**Table of density of states near the Fermi level and maximum atomic spin moment for a set of sulfur vacancies**

This report covers 9 sulfur vacancies. Their density of states near the Fermi level and maximum atomic spin moment were obtained from PBEsol calculations carried out in the unnamed code and are given in the following table.

```
crystal     crystal structure                                               defect  DOS within 0.4 eV of the Fermi level (states/eV per atom)  max. spin moment of an atom (μB)
GdS                 rock salt                          S vacancy, cell of 31 atoms                                                        1.0                               6.8
MnCdSeS                   R3m                          S vacancy, cell of 31 atoms                                                        0.3                               4.2
NdS                 rock salt                          S vacancy, cell of 31 atoms                                                        3.1                               3.4
CaFeSO                 P6_3mc                          S vacancy, cell of 31 atoms                                                        0.5                               3.1
TaCr3Ag2S8               R-3m  S vacancy (next to 1 Ag and 3 Cr), cell of 27 atoms                                                        0.2                               2.7
Nb3CrS6                P6_322                          S vacancy, cell of 39 atoms                                                        0.3                               2.7
Co3S4                   Fd-3m                          S vacancy, cell of 27 atoms                                                        0.7                               1.2
Co3Sn2S2                 R-3m                          S vacancy, cell of 27 atoms                                                        0.6                               0.6
CoS2                     Pa-3                          S vacancy, cell of 23 atoms                                                        0.7                               0.0
```

The largest maximum atomic spin moment in the table belongs to the S vacancy in GdS (6.8 μB), the smallest to the S vacancy in CoS2 (0.0 μB). The data do not show any evident connection between the density of states near the Fermi level and the maximum atomic spin moment. The 3 crystals that contain cobalt have a mean maximum atomic spin moment of 0.6 μB, compared with 3.8 μB for the others.